For 11 crystals that contain silicon, we calculated the effective electron mass, minimum direct gap and effective hole mass with TASK, using GPAW 26.7.0. The results are given below. The calculations start from structures previously relaxed with PBEsol.

| crystal | electron mass (mₑ) | minimum direct gap (eV) | hole mass (mₑ) |
|---|---|---|---|
| SnSiO4 (Cmmm) | 0.333 | 3.92 | 1.4 |
| HfSi2SnO8 (Pmmm) | 0.467 | 3.53 | 1.7 |
| HfPtSi (half-Heusler) | 1.014 | 2.87 | 0.4 |
| HfSiC2 (P3m1) | 0.328 | 1.98 | 1.1 |
| TiNiSi (half-Heusler) | 0.907 | 1.83 | 0.9 |
| MgSiSbN (P3m1) | 0.438 | 1.39 | 0.2 |
| Si5Sn (P3m1) | 0.278 | 1.13 | 0.2 |
| Au2HgSiTe3S (Cm) | 0.258 | 0.76 | 0.2 |
| Cu2HgSiTe3S (Cm) | 0.181 | 0.71 | 0.2 |
| Si4GeSn (I-4m2) | 0.248 | 0.67 | 0.2 |
| Si4GePb (Imm2) | 0.318 | 0.43 | 0.1 |

SnSiO4 has the largest minimum direct gap in the table, and Si4GePb has the smallest minimum direct gap. A larger minimum direct gap is, in most cases, accompanied by a larger effective hole mass. Compared with HfSi2SnO8, SnSiO4 has a larger minimum direct gap (3.92 eV against 3.53 eV) but a smaller effective hole mass (1.4 mₑ against 1.7 mₑ), contrary to the trend. For the 3 crystals that contain hafnium, the mean minimum direct gap is 2.79 eV. The remaining crystals average 1.35 eV.